## Crystals of space group R3m: density of states near the Fermi level, density and mean nearest-neighbour distance

In this exercise we work with 16 crystals of space group R3m, whose density of states near the Fermi level, density and mean nearest-neighbour distance were computed at the PBE level in SIESTA. The mean atomic mass is not a calculated result: it follows directly from the formula.

| crystal | DOS within 0.2 eV of the Fermi level (states/eV per atom) | mean atomic mass (u) | density (g/cm³) | mean nearest-neighbour distance (Å) |
|---|---|---|---|---|
| NbSiC2 | 0.47 | 36.25 | 4.8 | 1.9768 |
| CdCuS2 | 0.61 | 60.02 | 4.6 | 2.3744 |
| ZnSiAs2 | 0.15 | 60.83 | 4.4 | 2.4029 |
| AlCuAg | 0.31 | 66.13 | 7.2 | 2.6425 |
| In2PN | 0.12 | 68.66 | 5.3 | 2.3089 |
| ZnSnAsP | 0.11 | 72.50 | 4.8 | 2.5097 |
| Ga3InSb2P2 | 0.04 | 78.68 | 4.8 | 2.5204 |
| In3BAs4 | 0.05 | 81.87 | 5.2 | 2.4706 |
| TaNb2WSi4 | 0.52 | 82.87 | 8.2 | 2.5327 |
| Al2Cd4CuIr | 0.38 | 94.92 | 7.9 | 2.6864 |
| Zn2AuPdGe2 | 0.33 | 96.57 | 8.5 | 2.5952 |
| TaCo3CuW | 1.41 | 100.86 | 13.3 | 2.4827 |
| TaNb2WGe4 | 0.59 | 105.14 | 9.6 | 2.6003 |
| Zn2AuIrGe2 | 0.40 | 110.87 | 9.9 | 2.5686 |
| TaNbMo3 | 0.53 | 112.34 | 11.2 | 2.7572 |
| InAuTeS | 0.07 | 117.86 | 6.6 | 2.5881 |

As a rule, though not without exceptions, a higher mean atomic mass goes together with a higher density in this table. Against the tendency, InAuTeS combines a higher mean atomic mass than Zn2AuPdGe2 (117.86 u against 96.57 u) with a density that is lower (6.6 g/cm³ against 8.5 g/cm³). Since density is mean atomic mass over volume per atom, the volume term decides here. The atoms of InAuTeS occupy 29.834 Å³ each, those of Zn2AuPdGe2 only 18.871 Å³, so InAuTeS is the less dense of the two despite its heavier atoms.